**Calculated minimum direct gaps of crystals that contain antimony**

Listed are 8 crystals that contain antimony with their minimum direct gaps, as calculated with r2SCAN in VASP. Before these calculations, the structures were relaxed with PBEsol. The mean atomic mass is not a calculated result but follows from the chemical formula.

| crystal | mean atomic mass (u) | minimum direct gap (eV) |
|---|---|---|
| AlGa4In2Sb7 (Imm2) | 99 | 0.436 |
| Al8SbAs7 (Pm) | 54 | 1.641 |
| Al4GaSb5 (Imm2) | 79 | 1.520 |
| Ba2AgSb (Heusler) | 126 | 0.747 |
| B3SbAs2 (P3m1) | 51 | 1.735 |
| KMgSb (P6_3mc) | 62 | 1.009 |
| AuSbS2 (P3m1) | 96 | 0.609 |
| SbO2 (C2/c) | 51 | 2.732 |

The largest minimum direct gap, 2.732 eV, belongs to SbO2, the smallest, 0.436 eV, to AlGa4In2Sb7. In most cases the minimum direct gap is smaller where the mean atomic mass is higher. Al4GaSb5 departs from this: its mean atomic mass is higher than that of KMgSb (79 u against 62 u), yet its minimum direct gap is larger (1.520 eV against 1.009 eV).